**A table of Poisson's ratio, longitudinal speed of sound and formation energy for crystals of four elements**

Using VASP 6.6.1 with PBEsol+D3(BJ), the Poisson's ratio, longitudinal speed of sound and formation energy were calculated for 6 crystals of four elements. The table below shows what came out.

| crystal | Poisson's ratio | longitudinal speed of sound (km/s) | formation energy (eV/atom) |
|---|---|---|---|
| LaAl2SbO6 (P4/mmm) | 0.239 | 7.8 | -2.8141 |
| MgGeAsP (I2_12_12_1) | 0.324 | 5.2 | -0.2172 |
| InCuSeS (Pmm2) | 0.361 | 4.4 | -0.4387 |
| Cd4TeSe2S (P-42m) | 0.382 | 3.6 | -0.4517 |
| MgCdHgSe3 (P3m1) | 0.384 | 3.5 | -0.5874 |
| MgCdHgTe3 (P3m1) | 0.370 | 3.2 | -0.3553 |

There is a tendency in the table: where the Poisson's ratio is higher, the longitudinal speed of sound is usually lower. It is a tendency, not a strict law, so some crystals may not follow it. Cd4TeSe2S does not follow this pattern. Its Poisson's ratio of 0.382 is higher than the 0.370 of MgCdHgTe3, yet its longitudinal speed of sound, 3.6 km/s, is higher than that of MgCdHgTe3 (3.2 km/s). Among these crystals, the longitudinal speed of sound is highest for LaAl2SbO6, where it reaches 7.8 km/s. It is lowest for MgCdHgTe3, at 3.2 km/s.